## Lattice parameter a and lattice parameter b for a set of crystals of space group Ibam that contain arsenic

The lattice parameter a and lattice parameter b given here for 6 crystals of space group Ibam that contain arsenic came from PBEsol calculations run in VASP.

| crystal | a (Å) | b (Å) |
|---|---|---|
| K2NaGaAs2 | 6.70 | 14.78 |
| Ba2ZnAs2 | 6.82 | 13.35 |
| K2SnAs2 | 7.20 | 13.39 |
| Na2SnAs2 | 7.25 | 11.21 |
| Rb2SnAs2 | 7.42 | 13.97 |
| Cs2SnAs2 | 7.69 | 14.65 |

In this set, the lattice parameter a did not follow the lattice parameter b in any clear way. Along Na2SnAs2 7.25 Å, K2SnAs2 7.20 Å, Rb2SnAs2 7.42 Å, Cs2SnAs2 7.69 Å, one element moved down its group while the others stayed the same, and the lattice parameter a did not move steadily either way. Of all entries, Cs2SnAs2 had the largest lattice parameter a, at 7.69 Å, and K2NaGaAs2 the smallest, at 6.70 Å.